What the table holds is the electron affinity and band gap of 10 films that contain cadmium, and every value comes from a WC calculation run in GPAW 26.7.0. Before any of these calculations, the crystal structures had been relaxed with r2SCAN, which is another method.

```
crystal	crystal structure	film	electron affinity (eV)	band gap (eV)
CdF2(111)	fluorite	15.6 Å	5.1	3.03
CdPb2S3(100)	Immm	4.0 Å	3.0	1.88
ZnCdSe2(11-20)	R3m	6.2 Å	4.0	1.69
ZnCdTeSe(11-20)	R3m	6.4 Å	3.9	1.51
ZnCd2SeS2(100)	I-4m2	8.1 Å	4.3	1.47
Cd2PCl(11-20)	R3m	6.5 Å	4.0	1.38
Cd3TeSeS(100)	Imm2	8.7 Å	4.3	1.14
CdSe(10-10)	wurtzite	15.2 Å	4.7	0.97
CdPbAsP(010)	Cc	4.3 Å	4.3	0.88
Cd2TeSe(100)	P4/nmm	4.2 Å	4.0	0.74
```

Of all the crystals here, CdF2(111) gives the largest electron affinity, 5.1 eV, and CdPb2S3(100) the smallest electron affinity, 3.0 eV. Knowing the electron affinity of one of these crystals wouldn't let us guess its band gap with any confidence.